For 12 crystals of space group P4/nmm, the mean nearest-neighbour distance and density were calculated with PET-MAD-S 1.6 using UPET 0.3.1, and the results are collected in the table below. The mean atomic mass is derived from the formula alone and is included for reference. Some of the crystals considered here exist only on paper, and the calculations do not show which of them can be made.

```
crystal  mean nearest-neighbour distance (Å)  density (g/cm³)  mean atomic mass (u)
LiZnN                                   2.14              4.7                 28.78
ScHfN2                                  2.22              9.1                 62.87
YN                                      2.29              5.4                 51.46
CuBiSO                                  2.36              8.3                 80.15
CuBiSeO                                 2.42              8.8                 91.87
CuBiTeO                                 2.50              8.8                104.03
TaPtGe                                  2.59             14.7                149.55
SrSbP                                   2.65              4.6                 80.12
NbPd                                    2.71             10.0                 99.66
RbLiSe                                  2.93              3.6                 57.13
NaZnBi                                  3.00              6.4                 99.12
KCdSb                                   3.18              4.7                 91.09
```

The mean atomic mass and the density broadly move together: crystals with a higher mean atomic mass mostly show a higher density. Compare NaZnBi with ScHfN2: the former has the higher mean atomic mass, at 99.12 u against 62.87 u, but its density of 6.4 g/cm³ is lower than the 9.1 g/cm³ of ScHfN2. Density is the mean atomic mass divided by the volume per atom, so NaZnBi can be less dense than ScHfN2 despite its heavier atoms. Each atom of NaZnBi occupies 25.654 Å³, compared with 11.457 Å³ for ScHfN2. SrSbP and YN provide a further counter-example. The mean atomic mass is higher for SrSbP than for YN, at 80.12 u and 51.46 u respectively, whereas the density of SrSbP (4.6 g/cm³) is lower than that of YN (5.4 g/cm³). Although the atoms of SrSbP are heavier than those of YN, SrSbP has the lower density, because its volume per atom of 28.932 Å³ exceeds the 15.801 Å³ of YN. The highest density in the table belongs to TaPtGe, at 14.7 g/cm³, and the lowest to RbLiSe, at 3.6 g/cm³.